The table below lists the density and volume per atom of 12 elemental crystals, as calculated with PET-OMAD-S in UPET.

```
crystal  structure  density (g/cm³)  volume per atom (Å³)
Na           Pm-3n             1.04                  36.6
Te          P3_221             6.66                  31.8
Bi             hcp            11.55                  30.0
Tl             fcc            11.92                  28.5
Sb          P6/mmm             7.21                  28.1
In        P6_3/mmc             7.43                  25.6
Al        I4_1/amd             2.39                  18.8
Al           P-62m             2.72                  16.5
Mo             fcc            10.27                  15.5
Si        I4_1/amd             3.10                  15.0
Cu             fcc             9.32                  11.3
Be             fcc             1.89                   7.9
```

Knowing the density of a crystal in this table gave little indication of its volume per atom. The density was obtained as the mean atomic mass divided by the volume per atom. With the mass in u and the volume in Å³, multiplying by 1.6605 gave the density in g/cm³.